**Computed density of states near the Fermi level and formation energy of crystals that contain germanium**

Calculated values of density of states near the Fermi level and formation energy follow for 9 crystals that contain germanium. Method: r2SCAN+rVV10. Program: VASP 6.6.1. Mean atomic mass comes from the chemical formula, not from the calculations.

| crystal | structure | DOS within 0.2 eV of the Fermi level (states/eV per atom) | mean atomic mass (u) | formation energy (eV/atom) |
|---|---|---|---|---|
| GePb4C3 | R3m | 0.18 | 117 | 1.20 |
| GeSn3C4 | Pmm2 | 0.26 | 60 | 0.78 |
| GeSn5C4 | R3m | 0.14 | 71 | 0.72 |
| GeSnC | P-3m1 | 0.11 | 68 | 0.57 |
| GaGe2BiTe5 | P3m1 | 0.36 | 118 | −0.13 |
| In2Ge2Te5 | P-3m1 | 0.22 | 113 | −0.23 |
| Ga2Ge2Se5 | P-3m1 | 0.15 | 76 | −0.36 |
| PtIrGe2 | Pmn2_1 | 0.14 | 133 | −0.47 |
| Cd3GeO4 | Cm | 0.16 | 59 | −1.24 |

GePb4C3 has the highest formation energy in the table, at 1.20 eV/atom. Cd3GeO4 has the lowest, at −1.24 eV/atom. No clear link between the formation energy and the density of states near the Fermi level appears in these results. For crystals that contain carbon (4 of them), the average formation energy is 0.82 eV/atom. For the others it is −0.49 eV/atom.